Calculated values of band gaps for crystals that contain silicon

The table lists the band gaps of 10 crystals that contain silicon, which we calculate with HSE06 in Quantum ESPRESSO. We relax the crystal structures with PBE before these calculations. The formula alone gives the mean atomic mass, so this column is not a calculated result.

| crystal | structure | mean atomic mass (u) | band gap (eV) |
|---|---|---|---|
| SiO2 | rutile | 20.0 | 7.191 |
| HfSi2O6 | C222 | 36.7 | 6.565 |
| Si3N4 | P6_3/m | 20.0 | 5.736 |
| Cs2Li2SiO4 | P-1 | 41.3 | 5.303 |
| TiSiC2 | P6_3mc | 25.0 | 1.863 |
| VCoSi | half-Heusler | 46.0 | 1.430 |
| BaSi2 | Pnma | 64.5 | 1.265 |
| OsSi | P2_13 | 109.2 | 1.164 |
| Cr2MoSi6 | C222 | 40.9 | 0.981 |
| MoSi2 | P6_222 | 50.7 | 0.545 |

Sorting the rows by band gap shows that the mean atomic mass mostly drops along the way, so a larger band gap tends to mean a lower mean atomic mass. The tendency does not hold for VCoSi and Cr2MoSi6. Although VCoSi has the larger band gap of the two, 1.430 eV against 0.981 eV, its mean atomic mass of 46.0 u is higher than the 40.9 u of Cr2MoSi6. The band gap ranges from 0.545 eV for MoSi2 to 7.191 eV for SiO2.